For this exercise we computed the elastic constant C12 and elastic constant C13 of 15 crystals of space group P3m1 with Stillinger-Weber, using LAMMPS, and collected the results in the following table. The calculations cannot tell us whether each of these crystals can be made, and a few of them exist only on paper.

```json
[
  {"crystal": "Cd6TeSe5", "C12 (GPa)": 33, "C13 (GPa)": 30},
  {"crystal": "Cd3TeSeS", "C12 (GPa)": 31, "C13 (GPa)": 30},
  {"crystal": "Cd6Te2SeS3", "C12 (GPa)": 32, "C13 (GPa)": 31},
  {"crystal": "Cd2Hg2TeSe3", "C12 (GPa)": 36, "C13 (GPa)": 32},
  {"crystal": "ZnCd3TeSe3", "C12 (GPa)": 35, "C13 (GPa)": 33},
  {"crystal": "Zn2HgTe3", "C12 (GPa)": 38, "C13 (GPa)": 34},
  {"crystal": "Cd3Hg3Se5S", "C12 (GPa)": 37, "C13 (GPa)": 34},
  {"crystal": "Hg4TeSe2S", "C12 (GPa)": 40, "C13 (GPa)": 38},
  {"crystal": "Hg6Te2SeS3", "C12 (GPa)": 42, "C13 (GPa)": 40},
  {"crystal": "Zn4Cd4SeS7", "C12 (GPa)": 49, "C13 (GPa)": 46},
  {"crystal": "Zn6TeSe4S", "C12 (GPa)": 64, "C13 (GPa)": 50},
  {"crystal": "Zn3Cd2HgS6", "C12 (GPa)": 57, "C13 (GPa)": 54},
  {"crystal": "Zn2CdHgS4", "C12 (GPa)": 59, "C13 (GPa)": 56},
  {"crystal": "Zn5Hg3S8", "C12 (GPa)": 68, "C13 (GPa)": 64},
  {"crystal": "Zn6Te2SeS3", "C12 (GPa)": 89, "C13 (GPa)": 66}
]
```

On the whole, the elastic constant C13 rises along with the elastic constant C12: where the elastic constant C12 is higher, the elastic constant C13 is usually higher too. Contrary to this tendency, Cd6TeSe5 has a higher elastic constant C12 than Cd6Te2SeS3 (33 GPa against 32 GPa), while its elastic constant C13 is lower (30 GPa against 31 GPa). Consider the series Zn6Te2SeS3 66 GPa, Cd6Te2SeS3 31 GPa, Hg6Te2SeS3 40 GPa, in which a single element is replaced by the next one down its group. The elastic constant C13 goes up at some steps and down at others.